Below are the mean nearest-neighbour distance and surface energy of 10 films that contain titanium. All values were calculated with PET-MAD-S 1.6, using UPET.

| crystal | crystal structure | film | mean nearest-neighbour distance (Å) | surface energy (J/m²) |
|---|---|---|---|---|
| TiNbO4(010) | Cmmm | 13.4 Å | 1.938 | 0.6 |
| ZrTiNbN3(010) | Imm2 | 4.4 Å | 2.141 | 1.3 |
| TiTaS2(100) | Imm2 | 9.8 Å | 2.464 | 1.5 |
| TiIrSi2(010) | P2_1/m | 6.0 Å | 2.407 | 1.5 |
| Ti2InC(11-20) | P6_3/mmc | 7.8 Å | 2.282 | 2.3 |
| ZrTiSi2(010) | Pmc2_1 | 10.3 Å | 2.506 | 2.4 |
| TiSi(100) | Pnma | 13.1 Å | 2.459 | 2.7 |
| TiNbAlC(11-20) | P6_3mc | 7.7 Å | 2.236 | 2.7 |
| Ti5NbN6(100) | C2/m | 4.5 Å | 2.065 | 3.1 |
| TiMoN(110) | I4_1md | 5.9 Å | 1.972 | 3.2 |

Highest value of surface energy: TiMoN(110), 3.2 J/m². Lowest value: TiNbO4(010), 0.6 J/m². The mean nearest-neighbour distance does not follow the surface energy in any evident way in this table.